### The formation energy and mean nearest-neighbour distance of crystals of three elements

The table below holds 14 crystals of three elements. Its columns give the formation energy and mean nearest-neighbour distance. The values come from calculations with r2SCAN in the unnamed code. Mean atomic mass needs no calculation of the crystal. The formula fixes it.

```
crystal   structure  formation energy (eV/atom)  mean atomic mass (u)  mean nearest-neighbour distance (Å)
Lu3AlO6         R-3                     -3.7142                 64.79                               2.0084
ZrTaC2         C2/m                     -0.9349                 74.05                               2.2640
Zr2HfC3       P-3m1                     -1.0889                 66.16                               2.3396
Ni4Si3Ge       P2_1                     -0.2775                 48.96                               2.3550
Si6GeSn5       P31m                      0.1242                 69.56                               2.4702
Al4SbAs3         Cm                     -0.5087                 56.81                               2.4854
Al2W5Mo       P-4m2                     -0.1138                133.64                               2.5538
Ga4Sb3As      P-43m                     -0.2661                 89.89                               2.5606
In5AsP4        Imm2                     -0.3770                 77.29                               2.5647
Cd2SeS        I-42d                     -0.7916                 83.96                               2.5755
LaRhSi        P2_13                     -1.0576                 89.97                               2.5951
Ti2TaGe6       C222                     -0.3384                 79.16                               2.6576
TiTa2Mo3     P4/mmm                     -0.1252                116.27                               2.7657
LaInPt        P-62m                     -1.1085                149.60                               2.9564
```

LaInPt has the largest mean nearest-neighbour distance here, 2.9564 Å. Lu3AlO6 has the smallest, 2.0084 Å. A higher mean atomic mass usually means a larger mean nearest-neighbour distance in this table. The link is a tendency, not an exact one. Al2W5Mo and Ti2TaGe6 do not fit the tendency. Al2W5Mo has a higher mean atomic mass (133.64 u, against 79.16 u for Ti2TaGe6). Its mean nearest-neighbour distance is smaller all the same (2.5538 Å, against 2.6576 Å).